## Status of the maximum atomic spin moment and maximum gap near the Fermi level calculations for point defects in crystals that contain oxygen

The table below lists the maximum atomic spin moment and maximum gap near the Fermi level I have calculated so far for 6 point defects in crystals that contain oxygen, using r2SCAN+D3(BJ) in the unnamed code. For the structures I used geometries previously relaxed with HSE06.

| crystal | crystal structure | defect | max. spin moment of an atom (μB) | max. gap near the Fermi level (eV) |
|---|---|---|---|---|
| KZn2BBr2O3 | R32 | As-doped, cell of 36 atoms | 0.25 | 1.9 |
| InAgSe2O8 | C2/m | F-doped, cell of 48 atoms | 0.39 | 1.5 |
| CaAl2O4 | P2_1/m | Bi-doped, cell of 28 atoms | 0.19 | 2.5 |
| CaTa4O11 | P6_322 | P-doped, cell of 32 atoms | 0.53 | 1.3 |
| SrRuTeO6 | P312 | O vacancy, cell of 26 atoms | 1.26 | 0.6 |
| LiNbO3 | R3c | Se-doped, cell of 40 atoms | 0.15 | 2.0 |

- Among these results, the O vacancy in SrRuTeO6 has the smallest maximum gap near the Fermi level (0.6 eV) and Bi-doped CaAl2O4 the largest maximum gap near the Fermi level (2.5 eV).
- Broadly, a crystal with a larger maximum atomic spin moment has a smaller maximum gap near the Fermi level in these results.
- The trend fails for Bi-doped CaAl2O4 and Se-doped LiNbO3. Bi-doped CaAl2O4 leads in maximum atomic spin moment, 0.19 μB to 0.15 μB, and yet its maximum gap near the Fermi level of 2.5 eV is larger than the 2.0 eV of Se-doped LiNbO3.